We calculated Young's modulus, band gap, elastic constant C12 and elastic constant C13 for 8 crystals that contain bismuth. The method was r2SCAN+rVV10 and the program was the unnamed code. The results are collected in the table below.

```
crystal      structure  Young's modulus (GPa)  band gap (eV)  C12 (GPa)  C13 (GPa)
Bi2Te2Se          R-3m                   47.2            0.5       19.9       18.5
LaBiI2O2          P4mm                   47.4            1.9       33.2       17.1
Bi5AsTe3Se3       P3m1                   54.8            0.0       24.0       24.0
Bi5Sb3             R3m                   51.3            0.0       28.7       24.1
SrBi2O6          P-31m                  101.1            1.8       99.7       52.7
LaBiTe2O        P4/nmm                   51.0            0.7       50.3       32.0
Ca4Bi2O         I4/mmm                   85.2            1.1       25.4       27.0
Bi5SbTe3Se3       P3m1                   51.5            0.0       22.9       23.2
```

The highest Young's modulus in this set belongs to SrBi2O6, and the lowest Young's modulus belongs to Bi2Te2Se. Their values are 101.1 GPa and 47.2 GPa. Compare the columns for elastic constant C13 and Young's modulus. Where the elastic constant C13 is higher, the Young's modulus is mostly higher too.

Not every pair fits. Compare LaBiTe2O (elastic constant C13 32.0 GPa, Young's modulus 51.0 GPa) with Bi5AsTe3Se3 (elastic constant C13 24.0 GPa, Young's modulus 54.8 GPa). The elastic constant C13 is higher for LaBiTe2O, and yet the Young's modulus is lower. Averaged over the 4 crystals that contain tellurium, the Young's modulus is 51.1 GPa. Averaged over all other crystals, it is 71.2 GPa. We should keep one limit in mind. These calculations cannot tell us whether every crystal here can actually be made, and some exist only on paper.